Crystals that contain niobium: density and volume per atom

Here we collect the density and volume per atom of 14 crystals that contain niobium. The values come from calculations with r2SCAN, run in VASP.

| crystal | structure | density (g/cm³) | volume per atom (Å³) |
|---|---|---|---|
| Ta3NbW4 | Pmmm | 16.86 | 16.875 |
| TaNb2WMo | Amm2 | 12.63 | 16.999 |
| Nb2Re | Fmmm | 12.31 | 16.726 |
| TiTaNbCo9 | P4mm | 10.26 | 11.491 |
| HfNb2N3 | P4/mmm | 10.22 | 11.003 |
| NbMo3 | P4/mmm | 9.71 | 16.282 |
| TaNb5As6 | Amm2 | 8.63 | 17.561 |
| ZrNbN2 | Pmmn | 7.78 | 11.313 |
| TaNbP2 | P-6 | 7.72 | 18.055 |
| NbMoSiC | Pmn2_1 | 7.20 | 13.199 |
| NbAl | Cmmm | 5.92 | 16.820 |
| Nb2O5 | C2/c | 5.22 | 12.068 |
| TaNb2VO10 | Cm | 5.17 | 13.261 |
| Ti2NbAl6 | C222 | 3.88 | 16.666 |

The volume per atom is largest for TaNbP2, at 18.055 Å³. It is smallest for HfNb2N3, at 11.003 Å³. The density and the volume per atom show no clear relation in this table. To get the density, divide the mean atomic mass by the volume per atom. If the mass is in u and the volume in Å³, multiply by 1.6605 to obtain g/cm³. With 7.78 g/cm³ and 7.72 g/cm³, ZrNbN2 and TaNbP2 hardly differ in density. In volume per atom they clearly do, with 11.313 Å³ and 18.055 Å³.